Calculations with r2SCAN, carried out in the unnamed plane-wave code, provide the defect formation energy, outward shift of the neighbours and maximum shift of a host atom of the 17 point defects in crystals that contain cobalt listed below.

| crystal | crystal structure | defect | defect formation energy (eV) | mean outward shift of neighbours (Å) | max. shift of a host atom (Å) |
|---|---|---|---|---|---|
| In2Co3S2 | R-3m | In-on-Co antisite, cell of 28 atoms | 1.5 | 0.472 | 0.5 |
| Ba2CoO4 | Pnma | O vacancy (5-fold site), cell of 27 atoms | 2.4 | 0.223 | 0.5 |
| Co5NiS8 | F-43m | Co vacancy (6-fold site), cell of 27 atoms | 2.5 | 0.071 | 0.1 |
| VCo4Ni3Si4 | Pm | Si-on-Ni antisite (site 3 of 3), cell of 24 atoms | 0.5 | 0.002 | 0.3 |
| Ga5Fe3Co8 | R-3m | Fe vacancy (site 1 of 2), cell of 47 atoms | 3.2 | -0.005 | 0.0 |
| Mn3Co2Ni7 | P2/m | Ni vacancy (site 5 of 5), cell of 23 atoms | 2.0 | -0.007 | 0.1 |
| Co3Ni3P4 | Pmm2 | Ni vacancy (11-fold site), cell of 29 atoms | 1.2 | -0.013 | 0.1 |
| TaCo4Ir | F-43m | Ta vacancy, cell of 23 atoms | 3.9 | -0.016 | 0.1 |
| TiAl5Co | P4/mmm | Ti vacancy, cell of 27 atoms | 1.7 | -0.024 | 0.0 |
| CoRuMo2 | P4/mmm | Ru-on-Mo antisite, cell of 32 atoms | -0.1 | -0.026 | 0.1 |
| Ti2CoNi2Si4 | P3m1 | Ni vacancy (next to 5 Si and 3 Ti), cell of 35 atoms | 2.2 | -0.053 | 0.2 |
| Th2Co17 | R-3m | Co vacancy (site 3 of 4), cell of 37 atoms | 1.6 | -0.077 | 0.1 |
| CoAuSi2 | Pmn2_1 | Si-on-Au antisite, cell of 32 atoms | 0.7 | -0.110 | 0.4 |
| Nb2Co9W | R3m | Nb vacancy (site 2 of 2), cell of 35 atoms | 2.2 | -0.116 | 0.1 |
| CoSi2 | fluorite | Si vacancy, cell of 47 atoms | 2.5 | -0.126 | 0.1 |
| Al2CoO4 | spinel | Al-on-Co antisite, cell of 56 atoms | -2.5 | -0.151 | 0.2 |
| LaCo2Ge | R-3m | La vacancy, cell of 31 atoms | 3.8 | -0.266 | 0.3 |

Comparing defect formation energy with maximum shift of a host atom across the table does not reveal a consistent trend. Of the crystals in the table, the Ta vacancy in TaCo4Ir has the highest defect formation energy, at 3.9 eV, and the Al-on-Co antisite in Al2CoO4 has the lowest, at -2.5 eV. All defects considered are neutral. Their energies are given for atoms exchanged with the pure elements.